### Selected crystals of three elements: calculated band gap, Poisson's ratio, formation energy and Young's modulus

The 9 crystals of three elements below are listed with their band gap, Poisson's ratio, formation energy and Young's modulus, computed by r2SCAN in GPAW.

| crystal | band gap (eV) | Poisson's ratio | formation energy (eV/atom) | Young's modulus (GPa) |
|---|---|---|---|---|
| Sc3TlC (Pm-3m) | 0.00 | 0.1667 | -0.82 | 210.29 |
| NbFeP (half-Heusler) | 0.72 | 0.2755 | -0.63 | 294.31 |
| CsGaS2 (C2/c) | 3.76 | 0.3043 | -1.27 | 19.83 |
| In2AsP (Pmn2_1) | 0.51 | 0.2857 | -0.39 | 82.25 |
| Y3TlC (Pm-3m) | 0.00 | 0.1689 | -0.70 | 165.90 |
| Pb4SeS3 (Pmmm) | 0.58 | 0.2658 | -0.68 | 79.48 |
| CdSnSb2 (I-42d) | 0.00 | 0.2942 | -0.09 | 52.66 |
| CdGeP2 (I-42d) | 1.21 | 0.2774 | -0.17 | 99.87 |
| KPbBr3 (cubic perovskite) | 1.97 | 0.3310 | -1.47 | 21.29 |

A higher Poisson's ratio mostly goes with a lower Young's modulus in these crystals. The trend does not hold for NbFeP relative to Y3TlC: Poisson's ratio 0.2755 against 0.1689, Young's modulus 294.31 GPa against 165.90 GPa. The crystal with the higher Poisson's ratio thus has the higher Young's modulus. Extremes of Young's modulus: maximum 294.31 GPa (NbFeP), minimum 19.83 GPa (CsGaS2).